The table lists the maximum atomic spin moment and maximum shift of a host atom of 10 lithium interstitials, calculated with PBE in VASP 6.6.1.

```
crystal    crystal structure                                                                     defect  max. spin moment of an atom (μB)  max. shift of a host atom (Å)
LaGdO3                  P3m1  Li interstitial, +1% biaxial strain in the (0001) plane, cell of 31 atoms                             6.712                          0.379
Ga2CoO4               spinel                                          Li interstitial, cell of 29 atoms                             2.514                          1.382
NaLiNb2O6                 R3                                          Li interstitial, cell of 41 atoms                             0.371                          0.398
LiPF6                    R-3  Li interstitial, +3% biaxial strain in the (0001) plane, cell of 33 atoms                             0.361                          0.281
ZrTi3O8                   P1                                          Li interstitial, cell of 25 atoms                             0.273                          0.238
YAlO3                     R3                                          Li interstitial, cell of 41 atoms                             0.261                          0.213
ZrHfO4                P2_1/m                                          Li interstitial, cell of 25 atoms                             0.259                          0.317
FeSi                   P2_13                                          Li interstitial, cell of 33 atoms                             0.175                          0.349
Zr3HfO8                 Amm2                                          Li interstitial, cell of 25 atoms                             0.136                          0.271
ZrO2                fluorite                                          Li interstitial, cell of 25 atoms                             0.093                          0.084
```

The table shows a broad positive relation between maximum shift of a host atom and maximum atomic spin moment: a larger maximum shift of a host atom usually accompanies a larger maximum atomic spin moment. An exception is the Li interstitial in FeSi: its maximum shift of a host atom is larger than that of the Li interstitial in ZrTi3O8 (0.349 Å against 0.238 Å), yet its maximum atomic spin moment is smaller (0.175 μB against 0.273 μB).